We report the defect formation energy and outward shift of the neighbours of 18 point defects in crystals that contain barium, calculated at the PBEsol level with VASP.

```
crystal     crystal structure                                                           defect  defect formation energy (eV)  mean outward shift of neighbours (Å)
BaTiO3                   Amm2                       O vacancy (next to 1 Ti), cell of 29 atoms                           5.3                                  0.24
Ba2SO                    R-3m                                      O vacancy, cell of 27 atoms                           5.4                                  0.18
BaNiSe2                  R-3m                                     Se vacancy, cell of 31 atoms                           1.3                                  0.16
BaHg                CsCl type                                     Ba vacancy, cell of 31 atoms                           2.0                                  0.13
BaZrO3       cubic perovskite                                     Ba vacancy, cell of 39 atoms                           8.7                                  0.13
Ba3SnS5                I4/mcm                       Ba vacancy (8-fold site), cell of 35 atoms                           6.0                                  0.11
BaSr4O5                  Immm                        O vacancy (site 2 of 3), cell of 29 atoms                           6.4                                  0.10
Ba2HfTiO6                Amm2                                     Ba vacancy, cell of 29 atoms                           8.9                                  0.06
BaSrPt2As2              P-3m1                              Ba-on-Sr antisite, cell of 24 atoms                           0.3                                  0.04
BaSi2                  P4_332                                     Si vacancy, cell of 23 atoms                           1.1                                  0.04
BaAgAs               P6_3/mmc                                     As vacancy, cell of 23 atoms                           3.1                                  0.03
BaPd2             cubic Laves                                     Pd vacancy, cell of 23 atoms                           0.7                                  0.03
Rb2K3Ba3                 Pmma  Ba-on-K antisite (next to 3 Ba, 7 K and 4 Rb), cell of 32 atoms                           0.3                                 -0.01
Ba2ZrHfO6              P4/mmm                              Hf-on-Ba antisite, cell of 30 atoms                           4.4                                 -0.01
BaInAuAs2                P3m1                                     Ba vacancy, cell of 29 atoms                           3.0                                 -0.01
Ba2ZrTiO6               Fm-3m                              Ti-on-Zr antisite, cell of 40 atoms                           0.9                                 -0.08
Ba2NbSnO6              P4/mmm              O vacancy (next to 1 Nb and 1 Sn), cell of 29 atoms                           4.7                                 -0.23
Ba2SrWO6                  R-3                               W-on-Ba antisite, cell of 30 atoms                           6.5                                 -0.26
```

No clear relation between outward shift of the neighbours and defect formation energy is apparent in this table. We find the smallest outward shift of the neighbours for the W-on-Ba antisite in Ba2SrWO6, -0.26 Å, and the largest for the O vacancy in BaTiO3, 0.24 Å.

Here the defects carry no charge, and their energies assume atoms are exchanged with the pure elements.